**Band gap and maximum atomic spin moment for a set of crystals of three elements**

This table gives calculated band gap and maximum atomic spin moment for 7 crystals of three elements. The method is PW91, and the calculations were done in GPAW 26.7.0. Before these calculations, the structures had been relaxed with rev-vdW-DF2.

| crystal | structure | band gap (eV) | max. spin moment of an atom (μB) |
|---|---|---|---|
| BiFeO3 | P4mm | 0.578 | 3.7 |
| NiH2O2 | P-3m1 | 1.155 | 1.6 |
| NiSnBr6 | R3 | 1.166 | 1.4 |
| CuSn3O4 | Fmm2 | 0.366 | 0.4 |
| CuPb3O4 | I4mm | 0.528 | 0.4 |
| ReMoTe4 | P-6m2 | 0.000 | 0.3 |
| ReMoSe4 | P-6m2 | 0.000 | 0.0 |

There is a broad trend in the table. A larger maximum atomic spin moment tends to go with a larger band gap, though not in every case. Compare BiFeO3 with NiSnBr6. With 3.7 μB against 1.4 μB, BiFeO3 has the larger maximum atomic spin moment. Its band gap, however, is smaller, at 0.578 eV against 1.166 eV.